Calculated density of states near the Fermi level, density and lattice parameter a for 8 crystals with the half-Heusler structure follow. Method: LDA, program: CP2K. Mean atomic mass follows directly from composition and needs no calculation.

```
crystal  mean atomic mass (u)  DOS within 0.2 eV of the Fermi level (states/eV per atom)  density (g/cm³)   a (Å)
MnCoS                      49                                                      0.613             6.53  5.2939
MgNiAs                     53                                                      0.509             5.74  5.6744
MgAgP                      54                                                      0.069             4.96  6.0246
MnCoSe                     64                                                      0.548             7.76  5.4857
MgNiSb                     68                                                      0.464             6.36  5.9802
MnCoTe                     80                                                      0.417             8.44  5.7504
ZnNiSb                     82                                                      0.366             8.32  5.8107
MgNiBi                     97                                                      0.481             8.38  6.1389
```

A higher density of states near the Fermi level generally goes with a smaller lattice parameter a, though not in every case. An exception: MgNiBi has a higher density of states near the Fermi level than ZnNiSb (0.481 states/eV per atom, 0.366 states/eV per atom), while its lattice parameter a of 6.1389 Å is larger than the 5.8107 Å of ZnNiSb. Density of states near the Fermi level drops steadily along the series MnCoS 0.613 states/eV per atom, MnCoSe 0.548 states/eV per atom, MnCoTe 0.417 states/eV per atom. Of all entries, MnCoS shows the highest density of states near the Fermi level (0.613 states/eV per atom) and MgAgP the lowest (0.069 states/eV per atom).